Lattice parameter a and Young's modulus of crystals of space group P3m1 that contain phosphorus

The values of lattice parameter a and Young's modulus in this table are calculated, not measured. They come from LDA runs in CP2K for 16 crystals of space group P3m1 that contain phosphorus. The mean atomic mass needs no calculation. The formula fixes it.

| crystal | a (Å) | Young's modulus (GPa) | mean atomic mass (u) |
|---|---|---|---|
| ScAlP2 | 3.9671 | 44.9 | 33 |
| PTeI | 3.9030 | 50.0 | 95 |
| GaIn2BiP2 | 4.2222 | 77.4 | 95 |
| In3AsP2 | 4.1772 | 82.3 | 80 |
| GaIn2AsP2 | 4.0785 | 94.0 | 73 |
| GaInP2 | 3.9592 | 105.9 | 62 |
| Al3As2P | 3.9339 | 113.1 | 44 |
| Ga2InP3 | 3.9200 | 116.4 | 58 |
| Al4AsP3 | 3.8653 | 116.7 | 34 |
| Al3AsP2 | 3.8857 | 118.8 | 36 |
| Al4GaInP6 | 3.8832 | 118.9 | 40 |
| AlGa2As2P | 3.9288 | 118.9 | 58 |
| InBAsP | 3.6900 | 122.9 | 58 |
| Ga2AsP | 3.8822 | 124.7 | 61 |
| Al2GaP3 | 3.8335 | 129.6 | 36 |
| Ga3AsP2 | 3.8708 | 130.7 | 58 |

Crystals with a higher Young's modulus mostly have a smaller lattice parameter a. The tendency has exceptions. GaInP2 has a higher Young's modulus than PTeI, at 105.9 GPa against 50.0 GPa. Yet its lattice parameter a is larger, at 3.9592 Å against 3.9030 Å.

In the series Al3AsP2 118.8 GPa, Ga3AsP2 130.7 GPa, In3AsP2 82.3 GPa, one element moves down its group of the periodic table. The Young's modulus does not change in one direction throughout. The Young's modulus is highest for Ga3AsP2, with 130.7 GPa. It is lowest for ScAlP2, with 44.9 GPa.